Calculated degree of spin polarisation near the Fermi level, Fermi velocity and net spin moment per atom of crystals that contain cobalt

Ran 9 crystals that contain cobalt in SIESTA with PBE. The table lists the resulting degree of spin polarisation near the Fermi level, Fermi velocity and net spin moment per atom. Geometry came from an earlier relaxation with PBEsol, not with the method used here. The mean atomic mass column comes from the formula, not from the calculations.

```json
[
  {"crystal": "AlGaCoPd", "structure": "P4mm", "degree of spin polarisation (%)": 10, "mean Fermi velocity (×10⁵ m/s)": 5.46, "mean atomic mass (u)": 65.5, "net moment per atom (μB)": 0.1},
  {"crystal": "FeCo2Pt", "structure": "Pmmm", "degree of spin polarisation (%)": 63, "mean Fermi velocity (×10⁵ m/s)": 3.05, "mean atomic mass (u)": 92.2, "net moment per atom (μB)": 1.6},
  {"crystal": "FeCoNi", "structure": "P3m1", "degree of spin polarisation (%)": 70, "mean Fermi velocity (×10⁵ m/s)": 2.55, "mean atomic mass (u)": 57.8, "net moment per atom (μB)": 1.6},
  {"crystal": "FeCo2", "structure": "P-3m1", "degree of spin polarisation (%)": 62, "mean Fermi velocity (×10⁵ m/s)": 3.12, "mean atomic mass (u)": 57.9, "net moment per atom (μB)": 1.9},
  {"crystal": "CoNiCu2", "structure": "I-4m2", "degree of spin polarisation (%)": 73, "mean Fermi velocity (×10⁵ m/s)": 2.20, "mean atomic mass (u)": 61.2, "net moment per atom (μB)": 0.5},
  {"crystal": "AlCoRh", "structure": "P3m1", "degree of spin polarisation (%)": 39, "mean Fermi velocity (×10⁵ m/s)": 2.94, "mean atomic mass (u)": 62.9, "net moment per atom (μB)": 0.4},
  {"crystal": "CoNi2Pd", "structure": "P3m1", "degree of spin polarisation (%)": 77, "mean Fermi velocity (×10⁵ m/s)": 2.45, "mean atomic mass (u)": 70.7, "net moment per atom (μB)": 0.9},
  {"crystal": "Ga2FeCo", "structure": "P4/mmm", "degree of spin polarisation (%)": 56, "mean Fermi velocity (×10⁵ m/s)": 2.71, "mean atomic mass (u)": 63.6, "net moment per atom (μB)": 0.1},
  {"crystal": "CoAg", "structure": "P4/nmm", "degree of spin polarisation (%)": 57, "mean Fermi velocity (×10⁵ m/s)": 3.92, "mean atomic mass (u)": 83.4, "net moment per atom (μB)": 0.8}
]
```

The degree of spin polarisation near the Fermi level of CoNi2Pd is the highest here, 77 %. That of AlGaCoPd is the lowest, 10 %. As Fermi velocity goes up, degree of spin polarisation near the Fermi level mostly goes down. A few rows do not fit. Compare FeCo2Pt and Ga2FeCo. FeCo2Pt has the higher Fermi velocity, 3.05 ×10⁵ m/s against 2.71 ×10⁵ m/s. But its degree of spin polarisation near the Fermi level is higher, 63 % against 56 %. The 3 crystals that contain nickel average 73 % in degree of spin polarisation near the Fermi level. The others average 48 %.